This table contains 9 crystals that contain arsenic and their transverse speed of sound and density, each calculated with CHGNet 0.3.0 in the chgnet package.

```
crystal           structure  transverse speed of sound (km/s)  density (g/cm³)
Li4Mn3FeAs4O16           Pm                               2.3             3.97
Li4MnFe3As4O16           Pm                               2.3             4.05
LiFeAsO4               Pnma                               2.2             4.09
GaAlAs2               P-4m2                               1.5             4.32
BAs             zinc blende                               2.1             5.00
Ga2SbAs               P-4m2                               1.3             5.22
Ga4Sb3As              P-43m                               1.1             5.28
GaAs              NiAs type                               1.0             5.91
LaAs              rock salt                               1.4             6.13
```

The density is mostly lower where the transverse speed of sound is higher, though not in every case. The tendency does not hold for LaAs and Ga4Sb3As. Although LaAs has the higher transverse speed of sound, 1.4 km/s compared with 1.1 km/s, its density of 6.13 g/cm³ is higher than the 5.28 g/cm³ of Ga4Sb3As.